The following band gap, surface energy, ionisation energy and electron affinity of 8 films with (010) faces were calculated with VASP at the PBEsol level.

| crystal | crystal structure | film | band gap (eV) | surface energy (J/m²) | ionisation energy (eV) | electron affinity (eV) |
|---|---|---|---|---|---|---|
| Ca2ZrSnS6(010) | P2_1/c | 10.5 Å | 0.888 | 0.586 | 6.05 | 5.16 |
| AlIn2P3(010) | Imm2 | 12.2 Å | 1.222 | 0.704 | 5.29 | 4.07 |
| Al2B3P5(010) | Cm | 3.4 Å | 1.485 | 0.857 | 5.69 | 4.21 |
| AlGa2In2As5(010) | Cm | 4.1 Å | 1.554 | 0.531 | 5.29 | 3.74 |
| GaInS3(010) | Cc | 6.7 Å | 1.650 | 0.420 | 6.40 | 4.75 |
| HfO2(010) | P2_12_12 | 7.7 Å | 2.080 | 2.781 | 3.79 | 1.71 |
| ScTaO4(010) | P-1 | 15.3 Å | 2.528 | 1.930 | 3.66 | 1.13 |
| PbF2(010) | Pnma | 5.8 Å | 4.398 | 0.350 | 6.14 | 1.74 |

The band gap ranges from 0.888 eV for Ca2ZrSnS6(010) to 4.398 eV for PbF2(010). A larger electron affinity generally goes with a smaller band gap across these crystals.

Compare GaInS3(010) with AlIn2P3(010): the electron affinity is 4.75 eV against 4.07 eV, while the band gap is 1.650 eV against 1.222 eV, so the band gap of GaInS3(010) is larger despite its larger electron affinity. With electron affinities of 1.71 eV and 1.74 eV, HfO2(010) and PbF2(010) are almost alike in electron affinity, yet their band gaps differ clearly: 2.080 eV against 4.398 eV.